Calculations with MACE-MPA-0 in MACE give the Young's modulus and maximum zone-centre phonon frequency without LO shift of the 15 crystals that contain oxygen shown in the table.

| crystal | structure | Young's modulus (GPa) | max. phonon at Γ, no LO shift (cm⁻¹) |
|---|---|---|---|
| MgCu4O5 | I-4 | 40.1 | 451 |
| CaZnO2 | Cmmm | 43.3 | 525 |
| CsLiBi2O6 | R3 | 84.1 | 557 |
| BaCdSn2O6 | R3 | 97.8 | 592 |
| Sc2GaInO6 | Cm | 123.5 | 664 |
| HfNiBi2O6 | R3 | 127.9 | 659 |
| Hf2TiTaO8 | Pm | 147.2 | 669 |
| WSnO5 | Pmn2_1 | 158.7 | 857 |
| MgScGaO4 | R3m | 167.3 | 618 |
| TiNbV2O8 | P2/m | 167.9 | 657 |
| SnPbO3 | cubic perovskite | 195.3 | 624 |
| HfTi2RuO8 | C2/m | 219.5 | 711 |
| HfVO4 | P2_1/c | 249.7 | 768 |
| K2TaNbO6 | Fm-3m | 265.1 | 863 |
| YScAl2O6 | Fm-3m | 311.4 | 881 |

- At one end of the maximum zone-centre phonon frequency without LO shift range stands YScAl2O6 with 881 cm⁻¹. At the other end stands MgCu4O5 with 451 cm⁻¹.
- The Young's modulus and the maximum zone-centre phonon frequency without LO shift tend to rise together: where the Young's modulus is higher, the maximum zone-centre phonon frequency without LO shift is usually higher too.
- An exception: MgScGaO4 has a higher Young's modulus than Sc2GaInO6 (167.3 GPa and 123.5 GPa), but the maximum zone-centre phonon frequency without LO shift of MgScGaO4, 618 cm⁻¹, is lower than that of Sc2GaInO6, 664 cm⁻¹.